VASP 6.6.1 calculations with PBEsol supplied the density, mean nearest-neighbour distance and minimum direct gap of the 7 crystals of space group P2_1/m tabulated below.

| crystal | density (g/cm³) | mean nearest-neighbour distance (Å) | minimum direct gap (eV) |
|---|---|---|---|
| SrSnO2 | 4.87 | 2.148 | 1.89 |
| MgCd3S4 | 5.30 | 2.656 | 0.66 |
| Na5InS4 | 2.60 | 2.620 | 1.98 |
| BaSrI2F2 | 4.16 | 2.714 | 4.01 |
| Na2NiO2 | 3.77 | 2.046 | 0.95 |
| HfSnS4 | 5.81 | 2.557 | 0.58 |
| RbClO3 | 2.91 | 1.786 | 5.51 |

HfSnS4 shows the highest density in the table (5.81 g/cm³), while Na5InS4 shows the lowest (2.60 g/cm³). Crystals with a higher density tend to have a smaller minimum direct gap. Compared with Na2NiO2, SrSnO2 has a higher density, 4.87 g/cm³ against 3.77 g/cm³. Even so, its minimum direct gap of 1.89 eV is larger than that of Na2NiO2, 0.95 eV.